# Ionisation energy, mean nearest-neighbour distance, minimum direct gap and electron affinity across a set of films with (11-20) faces

We calculated the ionisation energy, mean nearest-neighbour distance, minimum direct gap and electron affinity of 12 films with (11-20) faces with r2SCAN+D3(BJ)-ATM, running the calculations in the unnamed plane-wave code. The table gathers the results.

\begin{tabular}{lrrrrrr}
\hline
crystal & crystal structure & film & ionisation energy (eV) & mean nearest-neighbour distance (Å) & minimum direct gap (eV) & electron affinity (eV) \\
\hline
RbBrO3(11-20) & R3m & 12.3 Å & 6.9 & 1.92 & 4.548 & 2.341 \\
KSrCO3F(11-20) & P-6m2 & 10.5 Å & 5.7 & 1.82 & 4.322 & 1.405 \\
CuScO2(11-20) & R-3m & 8.0 Å & 4.1 & 1.87 & 2.493 & 1.662 \\
KCaCO3F(11-20) & P-6m2 & 7.7 Å & 6.0 & 1.76 & 4.589 & 1.399 \\
Si2GeSnC2(11-20) & P3m1 & 7.1 Å & 4.6 & 1.96 & 0.324 & 4.228 \\
Y2O3(11-20) & P-3m1 & 9.2 Å & 4.3 & 2.20 & 3.202 & 1.181 \\
LiTaO3(11-20) & R3c & 10.4 Å & 7.2 & 1.89 & 4.015 & 3.226 \\
GaIn4P5(11-20) & R3m & 8.2 Å & 5.5 & 2.47 & 1.745 & 3.851 \\
MgZn2O3(11-20) & P3m1 & 8.2 Å & 5.8 & 1.91 & 2.181 & 3.595 \\
Li2TaNbO6(11-20) & R-3 & 5.2 Å & 7.2 & 1.86 & 3.853 & 3.348 \\
MgSnO3(11-20) & R-3 & 8.0 Å & 7.0 & 2.00 & 1.971 & 5.077 \\
Ga2SbAs(11-20) & P3m1 & 6.3 Å & 5.2 & 2.48 & 1.201 & 4.530 \\
\hline
\end{tabular}

- In this table, mean nearest-neighbour distance and minimum direct gap tend to pull against each other, with a larger mean nearest-neighbour distance in most cases pairing with a smaller minimum direct gap.
- The trend breaks for RbBrO3(11-20) and CuScO2(11-20): RbBrO3(11-20) has a larger mean nearest-neighbour distance (1.92 Å, against 1.87 Å for CuScO2(11-20)), but the minimum direct gap of RbBrO3(11-20) is larger, at 4.548 eV against 2.493 eV.
- We can also point to Y2O3(11-20) and Si2GeSnC2(11-20) as an exception. The values of mean nearest-neighbour distance are 2.20 Å and 1.96 Å, so Y2O3(11-20) has the larger mean nearest-neighbour distance. Its minimum direct gap, though, is larger than that of Si2GeSnC2(11-20), with 3.202 eV against 0.324 eV.
- A close match in mean nearest-neighbour distance does not mean a close match in minimum direct gap. With 1.92 Å and 1.91 Å, RbBrO3(11-20) and MgZn2O3(11-20) are nearly equal in mean nearest-neighbour distance, yet their minimum direct gap is 4.548 eV and 2.181 eV.